## Density and band gap of crystals that contain magnesium

This table gives calculated density and band gap of 10 crystals that contain magnesium. The calculations were done with LAK in VASP 6.6.1.

| crystal | structure | density (g/cm³) | band gap (eV) |
|---|---|---|---|
| RbMgF3 | cubic perovskite | 4.2 | 8.37 |
| LiMg2Tl | Heusler | 5.1 | 0.00 |
| MgPbS2 | P4/mmm | 5.2 | 0.39 |
| MgPbSe2 | I4/mcm | 6.2 | 0.60 |
| Mg5Au | R32 | 4.4 | 0.00 |
| MgZnO2 | P3m1 | 4.2 | 2.46 |
| MgTe | rock salt | 4.7 | 0.92 |
| Mg2Sn | antifluorite | 3.5 | 0.00 |
| MgIn | CsCl type | 4.9 | 0.00 |
| MgIn | P4/mmm | 4.9 | 0.00 |

No consistent trend connects the densities to the band gaps in this set. The density ranges from 3.5 g/cm³ for Mg2Sn to 6.2 g/cm³ for MgPbSe2.